What follows is a table of maximum atomic spin moment and formation energy for 13 crystals of space group P4/m, computed with PBE in VASP. Mean atomic mass in the table comes from the formula, not from the calculations.

| crystal | max. spin moment of an atom (μB) | formation energy (eV/atom) | mean atomic mass (u) |
|---|---|---|---|
| MnCr4FeB4 | 1.6 | −0.419 | 36 |
| Cr4FeCoB4 | 1.6 | −0.410 | 37 |
| V3AsP | 1.0 | −0.668 | 52 |
| FeCoMo4B4 | 1.8 | −0.441 | 54 |
| Fe5NiRh4 | 3.2 | −0.007 | 75 |
| Fe5CoRh4 | 3.1 | −0.033 | 75 |
| Nb5CrRu10B4 | 1.6 | −0.401 | 79 |
| MnRu10Mo5B4 | 3.2 | −0.152 | 79 |
| Nb5FeRh10C4 | 3.0 | 0.063 | 80 |
| Fe5Rh4Ir | 3.2 | −0.015 | 88 |
| MnFeW4B4 | 1.8 | −0.408 | 89 |
| Hf4Ga5Ni | 0.0 | −0.382 | 112 |
| Ca7Fe4Pb13 | 2.3 | −0.136 | 133 |

There is a tendency for maximum atomic spin moment and formation energy to rise together: where the maximum atomic spin moment is larger, the formation energy is usually higher too. FeCoMo4B4 goes against this: its maximum atomic spin moment is larger than that of Hf4Ga5Ni (1.8 μB against 0.0 μB), yet its formation energy is lower, −0.441 eV/atom against −0.382 eV/atom.

The 4 crystals that contain rhodium have a mean formation energy of 0.002 eV/atom, the others one of −0.380 eV/atom. Of all entries, Nb5FeRh10C4 shows the highest formation energy, 0.063 eV/atom, and V3AsP the lowest, −0.668 eV/atom. These results say nothing about whether all the crystals can be made, and some of them exist only on paper.